Listed below are 13 crystals that contain tin together with their maximum zone-centre phonon frequency without LO shift, formation energy and volume per atom. These quantities were computed with SevenNet-l3i5, and the calculations were run in SevenNet.

| crystal | structure | max. phonon at Γ, no LO shift (cm⁻¹) | formation energy (eV/atom) | volume per atom (Å³) |
|---|---|---|---|---|
| TaGeSnC | P3m1 | 582 | 0.60 | 19.4 |
| TiTaSnC | P3m1 | 704 | 0.48 | 18.5 |
| Cu7Ag2Sn2Sb | P3m1 | 167 | 0.07 | 15.9 |
| LiFe6Ge3Sn | R3m | 441 | −0.16 | 13.7 |
| Ge2SnTeSe2 | P-3m1 | 180 | −0.24 | 26.0 |
| HfSn3S8 | I-42m | 360 | −0.47 | 22.2 |
| Ti2SnPbS6 | P4/mmm | 406 | −0.75 | 21.7 |
| Cs2SnI3Br3 | R3m | 173 | −1.19 | 44.2 |
| SnO2 | P4_2/mnm | 724 | −1.64 | 12.6 |
| KScSn2O6 | P4/mmm | 822 | −1.81 | 13.2 |
| BaCaSn2O6 | P4/mmm | 752 | −2.12 | 14.1 |
| HfSiSn2O8 | P2/m | 799 | −2.26 | 11.4 |
| BaTi2SnO6 | Amm2 | 625 | −2.67 | 13.5 |

Among the crystals in the table, Cs2SnI3Br3 has the largest volume per atom, at 44.2 Å³, and HfSiSn2O8 has the smallest volume per atom, at 11.4 Å³. As a rule, though with some deviations, the crystals whose volume per atom is larger are those whose maximum zone-centre phonon frequency without LO shift is lower.

One deviation concerns TiTaSnC and LiFe6Ge3Sn. The volume per atom is larger for TiTaSnC, at 18.5 Å³ against 13.7 Å³, but the maximum zone-centre phonon frequency without LO shift of TiTaSnC, 704 cm⁻¹, is higher than that of LiFe6Ge3Sn, 441 cm⁻¹. A comparison of averages gives a mean volume per atom of 13.0 Å³ for the 5 crystals that contain oxygen, against 22.7 Å³ for all other entries.